### Band gap and net spin moment per atom for crystals of space group Fm-3m

The table holds calculated band gap and net spin moment per atom. It covers 8 crystals of space group Fm-3m. The method is PBEsol+U, and the program is VASP. Before these calculations, all structures had been relaxed with PBEsol.

| crystal | band gap (eV) | net moment per atom (μB) |
|---|---|---|
| Ba2TiMnO6 | 1.0 | 0.300 |
| Sr2TiMnO6 | 1.3 | 0.300 |
| TiMnPb2O6 | 0.6 | 0.300 |
| Ca2TiMnO6 | 1.5 | 0.300 |
| Pr2TiCdO6 | 0.0 | 0.398 |
| Pr2TiZnO6 | 0.0 | 0.400 |
| Pr2TiNiO6 | 0.0 | 0.600 |
| Pr2TiMnO6 | 0.0 | 0.900 |

A larger band gap tends to go with a smaller net spin moment per atom. The mean band gap is 0.0 eV for the 4 crystals that contain praseodymium. For the remaining crystals it is 1.1 eV.